### Table of minimum optical phonon frequency, mean nearest-neighbour distance, shear modulus and longitudinal speed of sound for crystals of space group Cm

The table lists the calculated minimum optical phonon frequency, mean nearest-neighbour distance, shear modulus and longitudinal speed of sound of 12 crystals of space group Cm, obtained with PET-OMat-S in UPET 0.3.1.

```
crystal      min. optical phonon at Γ (cm⁻¹)  mean nearest-neighbour distance (Å)  shear modulus (GPa)  longitudinal speed of sound (km/s)
FeCo2NiB2                             125.84                                 2.12                109.3                               7.056
AlIn4SbAs5P                            36.23                                 2.60                 15.1                               3.663
Cu3Sn2Sb2                              54.27                                 2.70                 16.1                               3.406
Al4GaAs5                               74.37                                 2.48                 39.7                               5.514
Si9Ge                                 106.36                                 2.37                 58.8                               7.895
TaNbBi2                                43.96                                 2.88                 31.6                               3.514
Al6Co2Ni3Cu                           106.67                                 2.47                 66.3                               6.394
Nb4VC2N3                               98.46                                 2.14                132.3                               7.683
Si4SnC5                               156.06                                 1.91                152.9                               9.608
CdCu3O4                                45.50                                 1.99                 16.5                               4.712
Ni3SiSn3                               79.89                                 2.51                 43.1                               4.538
Ga2In3N5                               97.08                                 2.03                 71.2                               5.952
```

Of all entries, Si4SnC5 has the highest shear modulus and AlIn4SbAs5P the lowest shear modulus, with 152.9 GPa and 15.1 GPa. Where the minimum optical phonon frequency is higher, the shear modulus is mostly higher as well. One exception is Cu3Sn2Sb2, whose minimum optical phonon frequency (54.27 cm⁻¹) is higher than that of TaNbBi2 (43.96 cm⁻¹) while its shear modulus (16.1 GPa) is lower than that of TaNbBi2 (31.6 GPa). The minimum optical phonon frequency of Nb4VC2N3 (98.46 cm⁻¹) is close to that of Ga2In3N5 (97.08 cm⁻¹), whereas their shear modulus differs clearly, at 132.3 GPa and 71.2 GPa.

These calculations do not show whether all of these crystals can be made, and some exist only on paper.